# Calculated transverse speed of sound and elastic constant C12 of crystals of three elements

The following table presents calculated values of the transverse speed of sound and elastic constant C12 for 7 crystals of three elements. The calculations were performed in MACE with MACE-MPA-0.

```
crystal,structure,transverse speed of sound (km/s),C12 (GPa)
CdPtPb,half-Heusler,1.1,45
Ge4Te3Se,R3m,1.6,21
AlCuTe2,R3m,1.9,39
Ga5As4P,R3m,2.7,45
CoNi2Cu,R3m,3.1,136
TiNb2N3,P-6m2,4.5,216
NbSi6C7,R3m,5.9,126
```

Among these crystals, the transverse speed of sound is highest for NbSi6C7 (5.9 km/s) and lowest for CdPtPb (1.1 km/s). In most cases, a higher transverse speed of sound is accompanied by a higher elastic constant C12. The tendency does not hold for AlCuTe2 and CdPtPb. The transverse speed of sound is 1.9 km/s for AlCuTe2 and 1.1 km/s for CdPtPb, but the elastic constant C12 of AlCuTe2, 39 GPa, is lower than the 45 GPa of CdPtPb.